## Computed density, band gap and lattice parameter a for crystals of space group P-6m2 that contain bromine

This table holds density, band gap and lattice parameter a for 11 crystals of space group P-6m2 that contain bromine. The calculations used r2SCAN as implemented in GPAW. Unlike the other columns, the mean atomic mass follows directly from the formula.

```
crystal    density (g/cm³)  band gap (eV)  mean atomic mass (u)   a (Å)
Sr2IBr3                3.1            3.6                 90.31  5.2858
Cs3IBr2                3.7            4.3                114.24  5.1094
Ca2PBr                 2.5            1.7                 47.76  5.0428
Sr2IBrCl2              2.8            3.5                 75.49  5.0157
Cs3Br2Cl               3.5            5.0                 99.00  4.9368
Cs3HBr2                3.5            3.2                 93.26  4.8100
Cs3Br2F                3.9            4.7                 96.26  4.6214
Mg2PBr                 2.7            1.3                 39.87  4.5955
Zn2PBr                 4.6            0.0                 60.41  4.3157
Cd2AsBr                6.2            0.0                 94.91  4.0976
Na2BrN                 2.8            0.0                 34.97  3.9889
```

In most cases, the crystal with the larger band gap also has the larger lattice parameter a. The trend fails for Cs3Br2F and Ca2PBr. Cs3Br2F has the larger band gap of the two, 4.7 eV against 1.7 eV. Still, its lattice parameter a is smaller, at 4.6214 Å against 5.0428 Å.

In lattice parameter a, Na2BrN sits at the bottom with 3.9889 Å. Sr2IBr3 sits at the top with 5.2858 Å. Of the crystals, 3 contain iodine. Their mean lattice parameter a is 5.1370 Å, against 4.5511 Å for the others.